Listed below are 9 crystals that contain germanium with their transverse speed of sound, shear modulus and mean nearest-neighbour distance. All values were computed with GFN1-xTB using tblite.

\begin{tabular}{lrrrr}
\hline
crystal & structure & transverse speed of sound (km/s) & shear modulus (GPa) & mean nearest-neighbour distance (Å) \\
\hline
SiGe6Pb & Amm2 & 2.216 & 26 & 2.5239 \\
SiGe3Sn2 & Cm & 2.235 & 25 & 2.4935 \\
Si5Ge3Sn2 & R3m & 2.763 & 31 & 2.4745 \\
Si2Ge3Sn & Cc & 2.764 & 34 & 2.4694 \\
Si7GeSn4 & Cm & 2.620 & 28 & 2.4566 \\
Si3Ge4Sn2C & R3m & 2.291 & 25 & 2.3949 \\
SiGe5C2 & P-42m & 3.105 & 46 & 2.2226 \\
HfSi4GeN8 & P1 & 3.290 & 54 & 1.7751 \\
TiSi4GeN8 & I-4 & 4.474 & 77 & 1.7732 \\
\hline
\end{tabular}

A higher shear modulus generally goes with a higher transverse speed of sound. An exception is SiGe6Pb. With a higher shear modulus than Si3Ge4Sn2C (26 GPa and 25 GPa), it has the lower transverse speed of sound (2.216 km/s and 2.291 km/s). Of all entries, TiSi4GeN8 has the highest transverse speed of sound, at 4.474 km/s. SiGe6Pb has the lowest, at 2.216 km/s.